The table lists the maximum atomic spin moment and density of states near the Fermi level of 6 crystals that contain oxygen, calculated with rev-vdW-DF2 in VASP. Before these runs, PBE relaxes each crystal structure.

\begin{tabular}{lrr}
\hline
crystal & max. spin moment of an atom (μB) & DOS within 0.2 eV of the Fermi level (states/eV per atom) \\
\hline
HfV2O6 (C222) & 0.93 & 0.26 \\
Sr2TiRuO6 (I4/m) & 1.37 & 0.28 \\
NbMoO5 (Amm2) & 0.42 & 0.30 \\
SrRuO3 (I4/mcm) & 1.23 & 0.51 \\
VO2 (P4\_2/mnm) & 1.04 & 0.53 \\
VO2 (rutile) & 1.03 & 0.53 \\
\hline
\end{tabular}

We see no clear trend linking the maximum atomic spin moment to the density of states near the Fermi level in these data.